Results for films with (010) faces that contain sulfur: surface energy, minimum direct gap and mean nearest-neighbour distance

Calculated surface energy, minimum direct gap and mean nearest-neighbour distance for 6 films with (010) faces that contain sulfur are tabulated here. Method: LDA, program: CP2K.

| crystal | crystal structure | film | surface energy (J/m²) | minimum direct gap (eV) | mean nearest-neighbour distance (Å) |
|---|---|---|---|---|---|
| Zn3Hg2SeS4(010) | Imm2 | 5.9 Å | 0.53 | 1.066 | 2.34 |
| GeSnS2(010) | Cm | 3.9 Å | 0.30 | 1.420 | 2.48 |
| Ge2TeS(010) | Cm | 8.0 Å | 0.41 | 0.777 | 2.51 |
| Ge3TeSeS(010) | Cm | 4.0 Å | 0.37 | 1.138 | 2.51 |
| BiSbTe2S(010) | Pm | 10.5 Å | 0.48 | 0.486 | 2.71 |
| SnPb2S3(010) | Immm | 8.8 Å | 0.39 | 0.492 | 2.79 |

Where the minimum direct gap is larger, the mean nearest-neighbour distance is smaller in most cases. GeSnS2(010) and Zn3Hg2SeS4(010) run against this: GeSnS2(010) has the larger minimum direct gap (1.420 eV against 1.066 eV), yet its mean nearest-neighbour distance is larger, 2.48 Å against 2.34 Å. The mean minimum direct gap is 1.112 eV among the 3 crystals that contain germanium and 0.681 eV among the rest. The minimum direct gap is largest for GeSnS2(010) and smallest for BiSbTe2S(010), at 1.420 eV and 0.486 eV.